Here we look at 14 crystals of two elements. Their longitudinal speed of sound and transverse speed of sound were calculated in LAMMPS with MEAM, and the table below shows the results.

```
crystal    structure  longitudinal speed of sound (km/s)  transverse speed of sound (km/s)
SiC      zinc blende                                11.2                              6.39
Co5Pd3          Amm2                                 6.7                              3.62
Co7Ni2         P-31m                                 6.0                              3.15
MnCo3           C2/m                                 5.7                              2.90
CoCu         WC type                                 5.7                              2.69
CoCu            Imma                                 5.6                              2.85
Ni5Pd           P2/m                                 5.6                              2.93
Ni5Pd           C2/m                                 5.6                              2.91
Fe4Ni           R-3m                                 5.5                              2.54
Ni4Pd           C2/m                                 5.5                              2.83
Li5Mg3          Cmmm                                 5.4                              3.16
FePd3           Pmmn                                 4.6                              2.05
Ni3Pt5          Cmm2                                 4.4                              1.97
ZrAg          P4/nmm                                 4.1                              1.87
```

The transverse speed of sound ranges from 1.87 km/s for ZrAg up to 6.39 km/s for SiC. Crystals with a higher transverse speed of sound tend to have a higher longitudinal speed of sound as well. You can see an exception in Li5Mg3 and CoCu (WC type): Li5Mg3 has the higher transverse speed of sound of the two, 3.16 km/s compared with 2.69 km/s, and still its longitudinal speed of sound (5.4 km/s) is lower than that of CoCu (WC type) (5.7 km/s).